The table below lists the density of states near the Fermi level and distance to the site's neighbours of 14 point defects in crystals that contain sulfur, all calculated with PBE+D3(BJ) in VASP.

```json
[
  {"crystal": "NbWS4", "crystal structure": "P-6m2", "defect": "Cr-doped, cell of 24 atoms", "DOS within 0.4 eV of the Fermi level (states/eV per atom)": 0.30, "mean distance to neighbours (Å)": 2.342},
  {"crystal": "NiPS3", "crystal structure": "C2/m", "defect": "25% Mg", "DOS within 0.4 eV of the Fermi level (states/eV per atom)": 0.22, "mean distance to neighbours (Å)": 2.558},
  {"crystal": "TaNbS4", "crystal structure": "P-3m1", "defect": "4.17% Br", "DOS within 0.4 eV of the Fermi level (states/eV per atom)": 0.48, "mean distance to neighbours (Å)": 2.734},
  {"crystal": "Zr2Pt3Se7S3", "crystal structure": "P3m1", "defect": "4.76% As", "DOS within 0.4 eV of the Fermi level (states/eV per atom)": 0.19, "mean distance to neighbours (Å)": 2.490},
  {"crystal": "TiS2", "crystal structure": "CdI2 type", "defect": "25% Sc, +3% biaxial strain in the (0001) plane", "DOS within 0.4 eV of the Fermi level (states/eV per atom)": 0.24, "mean distance to neighbours (Å)": 2.515},
  {"crystal": "NbVS4", "crystal structure": "P-6m2", "defect": "Co-doped, cell of 24 atoms", "DOS within 0.4 eV of the Fermi level (states/eV per atom)": 0.57, "mean distance to neighbours (Å)": 2.309},
  {"crystal": "NbWSe2S2", "crystal structure": "P-6m2", "defect": "25% P", "DOS within 0.4 eV of the Fermi level (states/eV per atom)": 0.38, "mean distance to neighbours (Å)": 2.411},
  {"crystal": "TaWS4", "crystal structure": "P-6m2", "defect": "V-doped, +1% biaxial strain in the (0001) plane, cell of 24 atoms", "DOS within 0.4 eV of the Fermi level (states/eV per atom)": 0.31, "mean distance to neighbours (Å)": 2.397},
  {"crystal": "PdS2", "crystal structure": "Pbca", "defect": "25% Au", "DOS within 0.4 eV of the Fermi level (states/eV per atom)": 0.38, "mean distance to neighbours (Å)": 2.454},
  {"crystal": "TaW2MoS8", "crystal structure": "Pmm2", "defect": "Bi-doped, cell of 24 atoms", "DOS within 0.4 eV of the Fermi level (states/eV per atom)": 0.19, "mean distance to neighbours (Å)": 2.647},
  {"crystal": "TaWSe2S2", "crystal structure": "P-6m2", "defect": "P-doped, cell of 24 atoms", "DOS within 0.4 eV of the Fermi level (states/eV per atom)": 0.45, "mean distance to neighbours (Å)": 2.447},
  {"crystal": "ReSnS4", "crystal structure": "P-6m2", "defect": "Sb-doped, cell of 24 atoms", "DOS within 0.4 eV of the Fermi level (states/eV per atom)": 0.34, "mean distance to neighbours (Å)": 2.790},
  {"crystal": "TaMoTe2S2", "crystal structure": "P-6m2", "defect": "Nb-doped, cell of 24 atoms", "DOS within 0.4 eV of the Fermi level (states/eV per atom)": 0.53, "mean distance to neighbours (Å)": 2.800},
  {"crystal": "TaMoS4", "crystal structure": "P-6m2", "defect": "6.25% Cl", "DOS within 0.4 eV of the Fermi level (states/eV per atom)": 0.44, "mean distance to neighbours (Å)": 2.481}
]
```

If you sort the crystals by distance to the site's neighbours, the density of states near the Fermi level jumps around without any clear trend. Zr2Pt3Se7S3 with 4.76% As and TaMoS4 with 6.25% Cl have nearly the same distance to the site's neighbours (2.490 Å and 2.481 Å), but their density of states near the Fermi level differs clearly: 0.19 states/eV per atom against 0.44 states/eV per atom.